The table below lists the density and volume per atom of 10 crystals that contain tellurium, which we calculate with PBE in VASP 6.6.1. The formula gives the mean atomic mass, so no calculation enters it.

| crystal | mean atomic mass (u) | density (g/cm³) | volume per atom (Å³) |
|---|---|---|---|
| Si2Te3 (P2/m) | 87.8 | 5.5 | 26.34 |
| MgZn4Te (P-3m1) | 68.9 | 5.4 | 21.04 |
| B2Te3 (R-3m) | 80.9 | 6.2 | 21.51 |
| Bi2Te2O (I4/mmm) | 137.8 | 7.0 | 32.74 |
| Rb3LuTe4 (Pm-3m) | 117.7 | 4.8 | 40.70 |
| GeSn2Te4 (C2/m) | 117.2 | 6.0 | 32.19 |
| BaNa2Te2 (I4/mmm) | 87.7 | 4.2 | 34.36 |
| Be3Te4 (P-42m) | 76.8 | 5.0 | 25.44 |
| MgCd3Te4 (P-4m2) | 109.0 | 5.0 | 35.90 |
| SnTe3 (Immm) | 125.4 | 5.6 | 36.95 |

The table shows a tendency for volume per atom and mean atomic mass to rise together. Compare Rb3LuTe4 with Bi2Te2O: Rb3LuTe4 has the larger volume per atom, 40.70 Å³ against 32.74 Å³, while its mean atomic mass of 117.7 u is lower than the 137.8 u of Bi2Te2O. Of all crystals in the table, Rb3LuTe4 has the largest volume per atom (40.70 Å³) and MgZn4Te the smallest (21.04 Å³).